Table of longitudinal speed of sound and transverse speed of sound for crystals of space group Cmme

We calculated the longitudinal speed of sound and transverse speed of sound of 9 crystals of space group Cmme with PET-MAD-S 1.6. The calculations were run in UPET 0.3.1, and the results are collected in the table below. Unlike the other columns, the mean atomic mass was not calculated but simply taken from the formula.

\begin{tabular}{lrrr}
\hline
crystal & mean atomic mass (u) & longitudinal speed of sound (km/s) & transverse speed of sound (km/s) \\
\hline
Al4CuW & 59.2 & 4.60 & 1.9 \\
SnBi2Se4 & 121.8 & 3.42 & 1.9 \\
ZrAl4Cu & 43.8 & 5.23 & 2.1 \\
TiAl4Cu & 36.6 & 5.76 & 2.5 \\
NbMo & 94.4 & 4.92 & 2.5 \\
TaWMo4 & 124.8 & 4.94 & 2.8 \\
WSiGe & 94.9 & 5.96 & 3.7 \\
VMoGe4 & 72.9 & 6.28 & 4.0 \\
WMoSi4 & 65.4 & 7.27 & 4.7 \\
\hline
\end{tabular}

As a rule, crystals with a higher longitudinal speed of sound also have a higher transverse speed of sound, though the tendency is not strict. Compare ZrAl4Cu with NbMo: the longitudinal speed of sound of ZrAl4Cu is higher (5.23 km/s against 4.92 km/s), while its transverse speed of sound is lower (2.1 km/s against 2.5 km/s). This runs against the tendency. Of the crystals listed, 3 contain copper. Their mean transverse speed of sound is 2.2 km/s, while that of the others is 3.3 km/s.